### Computed band gaps for a set of crystals of space group Cm that contain sulfur

The table below collects the calculated band gaps of 8 crystals of space group Cm that contain sulfur, obtained with WC in Quantum ESPRESSO 7.5. The crystal structures had been relaxed with PBE before these calculations. As for the mean atomic mass, it follows from the formula and involves no calculation.

\begin{tabular}{lrr}
\hline
crystal & mean atomic mass (u) & band gap (eV) \\
\hline
SnPbTeS & 121 & 0.257 \\
GeSnS2 & 64 & 0.261 \\
MgMnS2 & 36 & 0.273 \\
CuAu2TeS3I & 101 & 0.549 \\
CuAg2TeS3I & 79 & 0.634 \\
KNaPt4Se3S3 & 98 & 0.947 \\
K2Pt4Se3S3 & 99 & 1.015 \\
Li2CuTeS3I & 54 & 1.144 \\
\hline
\end{tabular}

With 1.144 eV, Li2CuTeS3I has the largest band gap in the table, and SnPbTeS has the smallest, at 0.257 eV. Here the mean atomic mass and the band gap appear to vary independently of each other.